## The band gap, volume per atom and density of some crystals of space group Cmc2_1 that contain tellurium

The table lists the band gap, volume per atom and density of 7 crystals of space group Cmc2_1 that contain tellurium. All values were calculated with LDA in CP2K 2026.2.

| crystal | band gap (eV) | volume per atom (Å³) | density (g/cm³) |
|---|---|---|---|
| Mg3TeSe2 | 2.217 | 28.1 | 3.530 |
| Cd3TeS2 | 0.820 | 27.1 | 5.402 |
| Ag2SiTe3 | 0.474 | 29.0 | 5.976 |
| GaInTe3 | 0.330 | 30.9 | 6.096 |
| ZrGeTe4 | 0.151 | 28.4 | 6.574 |
| ZrTe2 | 0.000 | 29.2 | 6.562 |
| GeSnTe4 | 0.000 | 29.5 | 6.580 |

The density and the band gap tend to move in opposite directions. A crystal with a higher density usually has a smaller band gap. Compare ZrGeTe4 with ZrTe2. The density is higher for ZrGeTe4 (6.574 g/cm³) than for ZrTe2 (6.562 g/cm³). But the band gap of ZrGeTe4 (0.151 eV) is larger than that of ZrTe2 (0.000 eV). Of all the crystals, GeSnTe4 has the highest density (6.580 g/cm³). Mg3TeSe2 has the lowest density (3.530 g/cm³).